# Results for crystals of two elements: volumes per atom

The table lists the volumes per atom of 9 crystals of two elements, calculated with PBE in VASP. Mean atomic masses were determined from the formulae and are not outputs of the calculations.

```
crystal,structure,volume per atom (Å³),mean atomic mass (u)
BiSb,zinc blende,45.58,165
BeHg2,Amm2,22.05,137
Zr2Mo,Fmmm,20.36,93
W2As3,C2/m,17.75,118
ZrP2,P6/mmm,16.46,51
Cu2Hg,CdI2 type,15.94,109
BiF3,Pnma,14.83,66
NiAg,WC type,14.39,83
Cu5Ge2,R-3m,14.07,66
```

The volume per atom and the mean atomic mass tend to rise together, with a larger volume per atom usually accompanied by a higher mean atomic mass. An exception is seen for ZrP2 and NiAg: ZrP2 has the larger volume per atom of the two (16.46 Å³ against 14.39 Å³), yet its mean atomic mass is lower (51 u against 83 u). Values of the volume per atom range from 14.07 Å³ for Cu5Ge2 to 45.58 Å³ for BiSb.